### Crystals of space group P6_3/mmc: volume per atom, maximum atomic spin moment and formation energy

Let's start with the table. It has 8 crystals of space group P6_3/mmc, and the volume per atom, maximum atomic spin moment and formation energy for each come from calculations with PBE+U in VASP 6.6.1.

```
crystal     volume per atom (Å³)  max. spin moment of an atom (μB)  formation energy (eV/atom)
GdAl3C3                    12.87                              6.88                      -0.242
Eu3BePd8                   19.12                              6.74                      -0.537
Eu2RuGe3                   23.25                              6.73                      -0.414
EuZn2Cu9                   14.65                              6.71                      -0.033
CsRb2Mn3F9                 17.05                              4.66                      -3.012
Mn2GaBiO5                  14.19                              4.60                      -1.929
Mn4InFeO7                  13.42                              4.58                      -1.907
Rb3V2F9                    17.78                              1.89                      -3.187
```

Among these crystals, EuZn2Cu9 has the highest formation energy, -0.033 eV/atom, while Rb3V2F9 has the lowest, -3.187 eV/atom. So maximum atomic spin moment and formation energy tend to rise together, and a larger maximum atomic spin moment generally means a higher formation energy.

Against the trend, Eu3BePd8 has a larger maximum atomic spin moment than EuZn2Cu9, 6.74 μB against 6.71 μB, and a formation energy that is lower, -0.537 eV/atom against -0.033 eV/atom. Likewise for CsRb2Mn3F9 and Mn4InFeO7: CsRb2Mn3F9 comes with the larger maximum atomic spin moment (4.66 μB versus 4.58 μB), and still the formation energy of CsRb2Mn3F9 is lower than that of Mn4InFeO7, -3.012 eV/atom as opposed to -1.907 eV/atom. Take the 3 crystals that contain europium. Their mean formation energy is -0.328 eV/atom. For the remaining crystals it's -2.055 eV/atom.